**A comparison of effective hole mass, effective electron mass and band gap in crystals that contain zinc**

The table gives calculated values of the effective hole mass, effective electron mass and band gap for 10 crystals that contain zinc. The calculations were done in VASP with PBEsol+U. Before these calculations, the crystal structures were relaxed with r2SCAN, which is another method.

| crystal | hole mass (mₑ) | electron mass (mₑ) | band gap (eV) |
|---|---|---|---|
| ZnAl2O4 (spinel) | 1.444 | 0.35 | 4.301 |
| Zn6WMoN8 (Pm) | 1.435 | 1.53 | 2.400 |
| Zn3WN4 (Pmn2_1) | 1.377 | 0.87 | 2.797 |
| SrZn2O3 (Immm) | 1.061 | 0.27 | 1.808 |
| Li2ZnSnS4 (Pc) | 0.742 | 0.37 | 2.296 |
| Zn5CdS6 (P3m1) | 0.593 | 0.17 | 1.624 |
| MgZnSeS (P3m1) | 0.451 | 0.18 | 2.079 |
| Zn2SeS (R3m) | 0.353 | 0.15 | 1.770 |
| Zn2BeSe2S (P3m1) | 0.332 | 0.16 | 2.052 |
| ZnIn4P4S (R3m) | 0.158 | 0.06 | 0.516 |

- Looking at the band gap, the two ends of the range are ZnAl2O4 with 4.301 eV and ZnIn4P4S with 0.516 eV.
- There is a general tendency for the band gap and the effective electron mass to rise together, so a larger band gap usually comes with a larger effective electron mass.
- ZnAl2O4 and Zn6WMoN8 go against this tendency. ZnAl2O4 has the larger band gap of the two (4.301 eV against 2.400 eV), but its effective electron mass (0.35 mₑ) is smaller than that of Zn6WMoN8 (1.53 mₑ).
- The 6 crystals that contain sulfur have a mean band gap of 1.723 eV, while the others have a mean band gap of 2.827 eV.